Poisson's ratio, elastic constant C12 and maximum zone-centre phonon frequency without LO shift of crystals of space group R-3m

Here we give the Poisson's ratio, elastic constant C12 and maximum zone-centre phonon frequency without LO shift of 7 crystals of space group R-3m. The values come from MACE-MPA-0+D3(BJ) calculations in MACE.

```
crystal      Poisson's ratio  C12 (GPa)  max. phonon at Γ, no LO shift (cm⁻¹)
Y2Sc2AlN5              0.220     111.02                                 644.2
Bi2S3                  0.256      26.63                                 270.5
SiC5N8                 0.290     379.85                                1288.9
Bi2Te3                 0.302      23.73                                 156.0
Zr4BiSb3O14            0.311     119.56                                 740.5
Y2AlGa2N5              0.312     140.19                                 639.8
Bi2Se3                 0.314      30.00                                 188.6
```

Of all crystals here, SiC5N8 has the highest maximum zone-centre phonon frequency without LO shift. Its value is 1288.9 cm⁻¹. The lowest maximum zone-centre phonon frequency without LO shift belongs to Bi2Te3, with 156.0 cm⁻¹. The maximum zone-centre phonon frequency without LO shift and the elastic constant C12 tend to rise together. A higher maximum zone-centre phonon frequency without LO shift usually comes with a higher elastic constant C12. Y2AlGa2N5 and Y2Sc2AlN5 are a counterexample. With 644.2 cm⁻¹ against 639.8 cm⁻¹, Y2Sc2AlN5 has the higher maximum zone-centre phonon frequency without LO shift. But its elastic constant C12 is lower: 111.02 GPa, against 140.19 GPa for Y2AlGa2N5. Of the crystals here, 4 contain bismuth. For them the mean maximum zone-centre phonon frequency without LO shift is 338.9 cm⁻¹, against 857.6 cm⁻¹ for the others. In the series Bi2S3 270.5 cm⁻¹, Bi2Se3 188.6 cm⁻¹, Bi2Te3 156.0 cm⁻¹, one element moves down its group. The maximum zone-centre phonon frequency without LO shift falls at each step.